## Calculated maximum gap near the Fermi level, distance to the site's neighbours and change in volume per atom for point defects in crystals that contain indium

This brief covers 7 point defects in crystals that contain indium. For each, it gives maximum gap near the Fermi level, distance to the site's neighbours and change in volume per atom. The values come from PBE calculations run in the unnamed plane-wave code.

| crystal | crystal structure | defect | max. gap near the Fermi level (eV) | mean distance to neighbours (Å) | change in volume (%) |
|---|---|---|---|---|---|
| Ga3InS6 | R3 | Ge-doped, cell of 40 atoms | 0.300 | 2.56 | -0.434 |
| Y2ScInN4 | I-4m2 | C-doped, cell of 32 atoms | 0.479 | 2.40 | 0.679 |
| YScInN3 | P3m1 | Zr-doped, cell of 24 atoms | 1.023 | 2.29 | -1.618 |
| Sc4In3N7 | C2/m | C-doped, cell of 28 atoms | 1.245 | 2.30 | 0.809 |
| Al2InN3 | Cmc2_1 | C-doped, cell of 36 atoms | 1.485 | 1.98 | 0.974 |
| AlGa2InO6 | Cm | Si-doped, cell of 30 atoms | 2.041 | 1.67 | 0.528 |
| Al2GaInO6 | Cm | 25% Cd | 2.377 | 2.25 | 0.185 |

At the top of the maximum gap near the Fermi level range is Al2GaInO6 with 25% Cd, with 2.377 eV. At the bottom is Ge-doped Ga3InS6, with 0.300 eV. The distance to the site's neighbours and the maximum gap near the Fermi level tend to move in opposite directions. Crystals with a larger distance to the site's neighbours mostly have a smaller maximum gap near the Fermi level. Not every pair fits. For C-doped Sc4In3N7, the distance to the site's neighbours is 2.30 Å, larger than the 2.29 Å of Zr-doped YScInN3. Its maximum gap near the Fermi level of 1.245 eV is larger than the 1.023 eV of Zr-doped YScInN3. A mean maximum gap near the Fermi level of 1.968 eV holds for the 3 crystals that contain aluminium. The remaining ones average 0.762 eV.